## Summary: shear modulus, elastic constant C13 and bulk modulus of crystals that contain titanium

For 11 crystals that contain titanium I computed the shear modulus, elastic constant C13 and bulk modulus with PET-MAD-S 1.6 in UPET 0.3.1. The table gives the results.

| crystal | shear modulus (GPa) | C13 (GPa) | bulk modulus (GPa) |
|---|---|---|---|
| Ti3AlGe2 (P6_3/mmc) | 39.38 | 92.14 | 103.10 |
| TiAlAgRu (I-4m2) | 40.44 | 111.59 | 159.75 |
| TiNbSi2 (R-3m) | 53.26 | 118.18 | 132.98 |
| TiTaSi2 (R-3m) | 54.53 | 124.33 | 139.26 |
| ZrTiPd2Sn2 (P-4m2) | 54.76 | 88.10 | 118.93 |
| Ti3In3Ir2 (P-62m) | 63.48 | 86.93 | 138.86 |
| TiVGe2 (R-3m) | 65.07 | 87.00 | 109.44 |
| Ti2NbN3 (I4/mmm) | 121.19 | 115.53 | 266.96 |
| HfTiNbN3 (P3m1) | 126.64 | 176.88 | 228.74 |
| Ti3Ta2NbC6 (P3m1) | 169.42 | 155.56 | 246.55 |
| Ti3Mo3C2N4 (P-3m1) | 172.60 | 188.29 | 279.77 |

At the top of the range in shear modulus is Ti3Mo3C2N4 with 172.60 GPa, at the bottom Ti3AlGe2 with 39.38 GPa. As a tendency, I see a higher bulk modulus in the crystals whose shear modulus is higher.

This does not hold for TiVGe2 and TiAlAgRu. With 65.07 GPa against 40.44 GPa, TiVGe2 has the higher shear modulus, yet its bulk modulus is lower: 109.44 GPa against 159.75 GPa. Averaged over the 3 crystals that contain nitrogen, the shear modulus is 140.14 GPa, against 67.54 GPa for the rest.